Minimum optical phonon frequency, maximum zone-centre phonon frequency without LO shift and band gap in crystals of space group R-3m that contain selenium

For 10 crystals of space group R-3m that contain selenium, minimum optical phonon frequency, maximum zone-centre phonon frequency without LO shift and band gap were calculated with PBEsol, using Quantum ESPRESSO. The table gives the results. Unlike the other columns, the mean atomic mass needs no calculation. The formula fixes it.

| crystal | min. optical phonon at Γ (cm⁻¹) | mean atomic mass (u) | max. phonon at Γ, no LO shift (cm⁻¹) | band gap (eV) |
|---|---|---|---|---|
| Bi4Te2Se | 29.1 | 167 | 139.0 | 0.000 |
| K4SeS | 60.4 | 45 | 177.1 | 2.184 |
| Ge2SeS | -84.3 | 64 | 198.7 | 0.000 |
| NaInSe2 | 93.2 | 74 | 200.5 | 1.008 |
| NaYSe2 | 122.0 | 67 | 218.3 | 1.717 |
| MgCdSe2 | 68.2 | 74 | 247.6 | 0.542 |
| LiInSe2 | 79.5 | 70 | 270.8 | 0.778 |
| Mg2TeSe | 78.8 | 64 | 310.4 | 0.477 |
| Cu2Se | -50.8 | 69 | 324.4 | 0.471 |
| MgBeSe2 | 79.5 | 48 | 423.2 | 0.921 |

Mg2TeSe and Cu2Se have nearly the same band gap, 0.477 eV and 0.471 eV. Their minimum optical phonon frequency differs clearly: 78.8 cm⁻¹ against -50.8 cm⁻¹. Crystals with a larger band gap mostly have a higher minimum optical phonon frequency as well. Against the trend, K4SeS has a larger band gap than LiInSe2, 2.184 eV against 0.778 eV, and a minimum optical phonon frequency that is lower, 60.4 cm⁻¹ against 79.5 cm⁻¹.

Imaginary frequencies appear in the table as negative values. Where one occurs, the structure is not stable as given.